For 9 films that contain oxygen I computed the minimum direct gap, ionisation energy and electron affinity with vdW-DF-C09 in SIESTA. The table gives the results. Before these calculations, the structures were relaxed with r2SCAN.

| crystal | crystal structure | film | minimum direct gap (eV) | ionisation energy (eV) | electron affinity (eV) |
|---|---|---|---|---|---|
| CaLaAlO4(100) | I4mm | 9.3 Å | 2.8 | 4.417 | 1.60 |
| Y2HfO5(001) | Cmcm | 10.8 Å | 3.5 | 4.461 | 1.07 |
| MgO(11-20) | wurtzite | 6.6 Å | 3.2 | 5.481 | 2.32 |
| SrHfO3(100) | Pnma | 8.7 Å | 3.6 | 5.604 | 1.97 |
| LiInSi2O6(001) | C2/c | 5.1 Å | 1.1 | 6.014 | 4.87 |
| Li2TaNbO6(11-20) | R-3 | 7.7 Å | 2.7 | 6.814 | 4.12 |
| HfSnO4(010) | Pnc2 | 9.8 Å | 2.3 | 7.591 | 5.26 |
| HfSiO4(110) | I4_1/amd | 9.3 Å | 4.4 | 7.841 | 3.41 |
| TaAlO4(110) | I4_1md | 9.2 Å | 2.9 | 7.919 | 5.02 |

TaAlO4(110) has the highest ionisation energy in the table (7.919 eV), and CaLaAlO4(100) has the lowest ionisation energy (4.417 eV). Broadly, the ionisation energy rises with the electron affinity across the table, though not in every case. An exception to this tendency: LiInSi2O6(001) has an electron affinity of 4.87 eV, above the 3.41 eV of HfSiO4(110), but its ionisation energy (6.014 eV) is lower than that of HfSiO4(110) (7.841 eV).